We calculated band gap, density and volume per atom for 10 crystals that contain strontium with LDA, running SIESTA. The values follow. The mean atomic masses are fixed by the formulas and were not calculated.

```
crystal     structure  band gap (eV)  density (g/cm³)  volume per atom (Å³)  mean atomic mass (u)
SrCo2Ge2       I4/mmm            0.0             7.09                 16.42                  70.1
Sr2HgPdO4      P4/mmm            0.0             6.78                 16.71                  68.3
Sr2CaBi2        P-3m1            0.2             5.83                 36.09                 126.7
Ba3SrBr2N2         Pm            1.1             5.41                 26.37                  85.9
Sr2HfTiO6        I4/m            2.7             6.72                 12.29                  49.8
SrZrO3           Pnma            3.7             5.62                 13.41                  45.4
SrO            P4/nmm            3.8             5.63                 15.27                  51.8
Sr2ZrSnO6        I4/m            4.0             6.06                 13.19                  48.1
SrSc2B2O7         R32            4.5             2.72                 15.83                  25.9
SrCaF4          Fd-3m            6.9             4.04                 13.95                  33.9
```

As a rule, though not in every case, the crystals with a larger volume per atom also have a higher mean atomic mass. SrSc2B2O7 and Sr2HfTiO6 go against this tendency. The volume per atom of SrSc2B2O7 is 15.83 Å³ and that of Sr2HfTiO6 is 12.29 Å³, but the mean atomic mass of SrSc2B2O7, 25.9 u, is lower than that of Sr2HfTiO6, 49.8 u.